## Band gaps of crystals that contain oxygen

The table below lists the band gaps of 19 crystals that contain oxygen, which I calculated with PBEsol0 in the unnamed code. Before these runs, the structures had already been relaxed with PBE. Unlike the other columns, the mean atomic mass came from the formula alone. Whether all of these crystals can be made was not something the calculations could show, and a few exist only on paper.

| crystal | structure | band gap (eV) | mean atomic mass (u) |
|---|---|---|---|
| V2Mn2O7 | C2/m | 2.074 | 29.4 |
| Li2NbSbO6 | R3 | 4.924 | 32.5 |
| YAlO3 | R-3c | 7.434 | 32.8 |
| YAlO3 | cubic perovskite | 5.023 | 32.8 |
| YAlO3 | I4/mcm | 5.946 | 32.8 |
| GeO2 | P3_221 | 5.737 | 34.9 |
| MoO3 | ReO3 type | 1.443 | 36.0 |
| HfTi3O8 | P-4m2 | 4.578 | 37.5 |
| BaSrTi2O6 | Pmm2 | 4.023 | 41.7 |
| LiReO4 | Fd-3m | 6.277 | 42.9 |
| MgZn2WO6 | I4/m | 3.701 | 43.5 |
| La2SiGeO7 | Cm | 6.559 | 44.6 |
| SrTi2PbO6 | Pmm2 | 4.577 | 48.7 |
| Rh2O3 | R-3c | 3.189 | 50.8 |
| La2TaPO8 | Cm | 4.726 | 51.5 |
| Hf3TiO8 | P4/mmm | 3.580 | 59.3 |
| AgReO4 | I4_1/a | 4.646 | 59.7 |
| TaBi2PO8 | Cm | 4.803 | 63.2 |
| AuReO4 | I4_1/a | 3.669 | 74.5 |

I could not see any clear link between the mean atomic mass and the band gap in these results.